**Table of mean nearest-neighbour distance and surface energy for films with (111) faces**

The following data cover 14 films with (111) faces. For each, the table gives the mean nearest-neighbour distance and surface energy, calculated with EAM in LAMMPS.

\begin{tabular}{lrrrr}
\hline
crystal & crystal structure & film & mean nearest-neighbour distance (Å) & surface energy (J/m²) \\
\hline
Co3Au(111) & Cu3Au type & 4.2 Å & 2.516 & 1.599 \\
AgPt3(111) & Cu3Au type & 6.8 Å & 2.692 & 1.890 \\
FeNi3(111) & Cu3Au type & 10.2 Å & 2.491 & 1.663 \\
CuAu3(111) & Cu3Au type & 9.2 Å & 2.690 & 1.264 \\
Co3Ag(111) & Cu3Au type & 4.3 Å & 2.479 & 1.448 \\
Cu(111) & fcc & 12.4 Å & 2.537 & 1.240 \\
Ag(111) & fcc & 9.4 Å & 2.866 & 0.617 \\
Ag3Pd(111) & Cu3Au type & 9.4 Å & 2.783 & 1.032 \\
Co(111) & fcc & 12.2 Å & 2.482 & 2.333 \\
Au(111) & fcc & 11.7 Å & 2.793 & 1.198 \\
MgAg3(111) & Cu3Au type & 9.6 Å & 2.853 & 0.743 \\
Au3Pd(111) & Cu3Au type & 9.5 Å & 2.774 & 1.052 \\
NiAu3(111) & Cu3Au type & 4.6 Å & 2.625 & 1.025 \\
Nb(111) & bcc & 4.8 Å & 2.588 & 2.323 \\
\hline
\end{tabular}

The mean nearest-neighbour distance ranges from 2.479 Å for Co3Ag(111) to 2.866 Å for Ag(111). The mean nearest-neighbour distance and the surface energy tend to run in opposite directions here. Where the mean nearest-neighbour distance is larger, the surface energy is mostly lower. AgPt3(111) and Cu(111) show an exception. The mean nearest-neighbour distance is larger for AgPt3(111) (2.692 Å, against 2.537 Å for Cu(111)), yet the surface energy of AgPt3(111) is higher: 1.890 J/m² against 1.240 J/m².